**Mean nearest-neighbour distance and minimum direct gap for a set of films that contain cadmium**

The mean nearest-neighbour distance and minimum direct gap given here for 12 films that contain cadmium are calculated values (PBE, the unnamed code).

```
crystal               crystal structure                    film  mean nearest-neighbour distance (Å)  minimum direct gap (eV)
CdHg2Te2Se(11-20)                  P3m1                   6.9 Å                                2.741                     0.94
ZnCdHgTe3(010)                        –  9 Å, Te at the surface                                2.731                     1.07
Cd2Hg3Te3Se2(010)                    Cm                   6.9 Å                                2.711                     0.95
Zn2Cd2Hg2Te3Se3(010)                  –  9 Å, Se at the surface                                2.625                     0.82
ZnCdTeSe(11-20)                     R3m                  19.7 Å                                2.561                     1.02
Cd3Hg2Se2S3(11-20)                  R3m                   8.6 Å                                2.536                     1.10
Cd2Hg2SeS3(11-20)                  P3m1                   8.5 Å                                2.529                     1.24
Cd5SeS4(11-20)                      R3m                   6.3 Å                                2.520                     1.68
ZnCd2Se2S(100)                    I-4m2                   6.3 Å                                2.497                     1.56
ZnCd3Se2S2(010)                      Cm                   6.3 Å                                2.455                     1.66
Be3CdTe2S2(11-20)                   R3m                   7.8 Å                                2.240                     1.92
ZrCdSeC(11-20)                     P3m1                   4.0 Å                                2.151                     1.18
```

With some exceptions, the crystals with a larger mean nearest-neighbour distance are those with a smaller minimum direct gap. An exception is Cd5SeS4(11-20): its mean nearest-neighbour distance is larger than that of ZrCdSeC(11-20) (2.520 Å against 2.151 Å), yet its minimum direct gap is larger (1.68 eV against 1.18 eV).

Although the mean nearest-neighbour distance of Cd3Hg2Se2S3(11-20) (2.536 Å) is close to that of Cd5SeS4(11-20) (2.520 Å), their minimum direct gap differs markedly: 1.10 eV against 1.68 eV. The 6 crystals that contain sulfur have a mean minimum direct gap of 1.53 eV, compared with 1.00 eV for the others. Among the listed crystals, the minimum direct gap is largest for Be3CdTe2S2(11-20) (1.92 eV) and smallest for Zn2Cd2Hg2Te3Se3(010) (0.82 eV).